We calculated the minimum direct gap, mean nearest-neighbour distance, surface energy and electron affinity for 10 films with (110) faces that contain selenium, using PBE in VASP 6.6.1, and collected the results in the table that follows.

| crystal | crystal structure | film | minimum direct gap (eV) | mean nearest-neighbour distance (Å) | surface energy (J/m²) | electron affinity (eV) |
|---|---|---|---|---|---|---|
| ZrSeS(110) | Imma | 5.3 Å | 1.3 | 2.479 | 0.4 | 4.661 |
| CdSe(110) | zinc blende | 13.2 Å | 1.1 | 2.644 | 0.3 | 4.594 |
| Cd3Se2S(110) | Cmc2_1 | 12.7 Å | 1.3 | 2.583 | 0.3 | 4.513 |
| PbSe(110) | rock salt | 10.9 Å | 0.2 | 2.988 | 0.4 | 4.329 |
| Sb4Te3Se3(110) | C2/m | 7.0 Å | 0.9 | 2.709 | 0.1 | 4.158 |
| ZnSe(110) | zinc blende | 12.2 Å | 1.6 | 2.444 | 0.3 | 4.063 |
| In2Se3(110) | Imm2 | 3.9 Å | 1.8 | 2.544 | 0.2 | 4.048 |
| GaAgSe2(110) | I-42d | 4.3 Å | 2.4 | 2.418 | 0.2 | 3.842 |
| ZnBeSe2(110) | I-42d | 3.9 Å | 3.1 | 2.218 | 0.3 | 3.049 |
| Na2Se(110) | antifluorite | 19.3 Å | 2.0 | 2.927 | 0.3 | 2.703 |

If you run down the column, ZnBeSe2(110) has the largest minimum direct gap at 3.1 eV, and PbSe(110) has the smallest at 0.2 eV. On the whole, the larger the minimum direct gap, the smaller the electron affinity, as a rule rather than without fail. The tendency does not hold for every pair. ZrSeS(110) has the larger minimum direct gap (1.3 eV against 0.2 eV for PbSe(110)), yet its electron affinity of 4.661 eV is larger than that of PbSe(110), at 4.329 eV. Comparing Cd3Se2S(110) with Sb4Te3Se3(110) gives another case that breaks the pattern, since Cd3Se2S(110) has the larger minimum direct gap, 1.3 eV compared with 0.9 eV, and yet its electron affinity of 4.513 eV is larger than the 4.158 eV of Sb4Te3Se3(110).